**Table: band gap, density and mean nearest-neighbour distance of crystals of space group Cmcm**

For 7 crystals of space group Cmcm, the band gap, density and mean nearest-neighbour distance were calculated with r2SCAN+D3(BJ) using GPAW. The results are tabulated below. The column for mean atomic mass came from the chemical formula alone, not from any calculation.

```
crystal	mean atomic mass (u)	band gap (eV)	density (g/cm³)	mean nearest-neighbour distance (Å)
TaSe5	96.0	0.00	6.5	2.5206
AgBiSCl2	84.0	1.33	5.9	2.6444
CuBiSCl2	75.1	0.78	5.8	2.5463
TiSe5	73.8	0.00	5.1	2.4908
LiBiSCl2	63.8	2.72	4.9	2.5431
NbAgSe2O7	42.8	1.80	5.2	1.8153
O	16.0	1.34	2.2	1.2038
```

The table showed a tendency for the band gap to be smaller in crystals whose mean atomic mass was higher. One case ran the other way: AgBiSCl2, with the higher mean atomic mass (84.0 u against 73.8 u for TiSe5), had a band gap of 1.33 eV, larger than the 0.00 eV of TiSe5. LiBiSCl2 and O also went against the trend. LiBiSCl2 had the higher mean atomic mass of the two (63.8 u against 16.0 u), but its band gap was larger, at 2.72 eV against 1.34 eV for O.

Whether every one of these crystals can actually be made was not settled by the calculations, and some are known only on paper.